Calculated values of formation energy, transverse speed of sound, Poisson's ratio and minimum optical phonon frequency across crystals that contain molybdenum

We compute the formation energy, transverse speed of sound, Poisson's ratio and minimum optical phonon frequency of 18 crystals that contain molybdenum with PET-OMat-S, using UPET 0.3.1, and collect the results in the table below.

```
crystal	structure	formation energy (eV/atom)	transverse speed of sound (km/s)	Poisson's ratio	min. optical phonon at Γ (cm⁻¹)
Au7Mo	Fm-3m	0.223	0.94	0.4442	53.81
ZrMo2	cubic Laves	-0.134	2.55	0.3623	164.77
Zr3Mo2N5	R-3m	-1.167	3.23	0.3549	103.67
Nb3AlCuMo3	Pmm2	-0.023	2.63	0.3506	69.31
TiAlCoMo	Pmmm	-0.266	2.91	0.3424	104.04
RuMoN2	P-3m1	0.044	3.49	0.3340	-227.16
Ru2MoSi6	Immm	-0.324	3.21	0.3339	100.84
Ti3MoCN	Imm2	-0.827	3.49	0.3227	144.00
Al2RhMo	P4/mmm	-0.484	3.07	0.3226	53.23
Al5RhMo2	P4/mmm	-0.255	3.35	0.3119	86.98
Ta4MoC5	R-3m	-0.484	3.64	0.2675	70.12
TaReMoP3	Amm2	-0.591	3.40	0.2601	73.99
CrWMo2N4	P-3m1	-0.444	4.34	0.2512	97.07
Ti2NbMoC4	R3m	-0.576	5.09	0.2481	82.27
WMo5N6	C2/m	-0.453	4.58	0.2428	127.52
NbMoSi2Ge2	F222	-0.320	3.84	0.2415	127.60
Al5Mo	R32	-0.229	4.78	0.2183	188.88
VW2MoSi8	Cmmm	-0.400	4.49	0.1954	106.30
```

- Of all entries, Ti2NbMoC4 shows the highest transverse speed of sound, at 5.09 km/s, while Au7Mo shows the lowest transverse speed of sound, at 0.94 km/s.
- A higher transverse speed of sound mostly goes with a lower Poisson's ratio in this set.
- One exception is RuMoN2: its transverse speed of sound is higher than that of Al2RhMo (3.49 km/s against 3.07 km/s), yet its Poisson's ratio is higher (0.3340 against 0.3226).
- The trend also fails for Ti2NbMoC4 relative to VW2MoSi8. For Ti2NbMoC4 we obtain a transverse speed of sound of 5.09 km/s and a Poisson's ratio of 0.2481, and for VW2MoSi8 the values are 4.49 km/s and 0.1954. Thus Ti2NbMoC4 has the higher transverse speed of sound but the higher Poisson's ratio.

We list imaginary phonon frequencies as negative numbers. Any negative entry therefore indicates that the structure is unstable in the form given. These results say nothing about whether all the crystals can be made, and several of them are so far only hypothetical.